I ran LDA calculations in VASP 6.6.1 for 18 films that contain nickel, and the table gives the resulting net spin moment per atom and work function. The crystal structures had been relaxed with PBEsol before these calculations.

| crystal | crystal structure | film | net moment per atom (μB) | work function (eV) |
|---|---|---|---|---|
| Ni2Cu5(110) | – | 9 Å, Ni at the surface | 0.1 | 4.93 |
| AlNi3(311) | Cu3Au type | 6.4 Å | 0.1 | 4.82 |
| NiCu(110) | P4/mmm | 3.5 Å | 0.2 | 5.26 |
| NiPd3(001) | C2/c | 8.8 Å | 0.5 | 5.55 |
| FeNiB(110) | Fmmm | 7.1 Å | 0.6 | 4.93 |
| CoNiPd2(110) | Pmmm | 8.5 Å | 0.8 | 5.41 |
| CoNiPd(11-20) | – | 8 Å, Pd at the surface | 0.9 | 4.93 |
| MnNi2Sn(110) | Heusler | 8.4 Å | 1.0 | 4.72 |
| MnGaNi2(100) | I4/mmm | 3.7 Å | 1.1 | 4.60 |
| FeNi2Pt(110) | Pmmm | 4.2 Å | 1.1 | 5.48 |
| FeNi3(100) | I4/mmm | 7.0 Å | 1.2 | 5.06 |
| CoNi(110) | P4/mmm | 5.1 Å | 1.2 | 5.17 |
| Fe2NiPt(110) | Pmmm | 8.5 Å | 1.6 | 5.39 |
| FeNi(110) | P4/mmm | 8.7 Å | 1.6 | 4.96 |
| Mn2CoNi(110) | P4/mmm | 8.1 Å | 2.0 | 4.99 |
| MnFeNi2(100) | I-4m2 | 3.5 Å | 2.0 | 4.56 |
| Fe2CoNi(110) | P4/mmm | 4.1 Å | 2.0 | 5.12 |
| Mn2FeNi(110) | P4mm | 3.5 Å | 2.6 | 4.77 |

Within this table, knowing the work function of a crystal tells one little about its net spin moment per atom. The 5 crystals that contain manganese have a mean net spin moment per atom of 1.7 μB, against 0.9 μB for the others.